Crystals of space group Imma, mean nearest-neighbour distance, density and net spin moment per atom from calculation

The table lists the mean nearest-neighbour distance, density and net spin moment per atom of 8 crystals of space group Imma, calculated with r2SCAN in VASP 6.6.1.

\begin{tabular}{lrrr}
\hline
crystal & mean nearest-neighbour distance (Å) & density (g/cm³) & net moment per atom (μB) \\
\hline
Na2CrNiF7 & 1.994 & 3.6 & 0.45 \\
TiCrCuS4 & 2.303 & 4.0 & 0.43 \\
V2AlO4 & 1.940 & 4.5 & 0.71 \\
CrFe2O4 & 1.948 & 5.2 & 0.41 \\
CrCu2O4 & 1.920 & 5.7 & 0.29 \\
LaFeCo & 2.723 & 8.1 & 1.01 \\
NbCoCu & 2.528 & 8.9 & 0.73 \\
MnRu & 2.590 & 9.4 & 1.82 \\
\hline
\end{tabular}

A larger net spin moment per atom is mostly accompanied by a larger mean nearest-neighbour distance. Compared with TiCrCuS4, V2AlO4 has a larger net spin moment per atom (0.71 μB against 0.43 μB), while its mean nearest-neighbour distance is smaller (1.940 Å against 2.303 Å). Averaged over the 4 crystals that contain chromium, the net spin moment per atom is 0.40 μB. The other crystals average 1.07 μB. The net spin moment per atom of MnRu, 1.82 μB, is the maximum of the set. The minimum, 0.29 μB, belongs to CrCu2O4.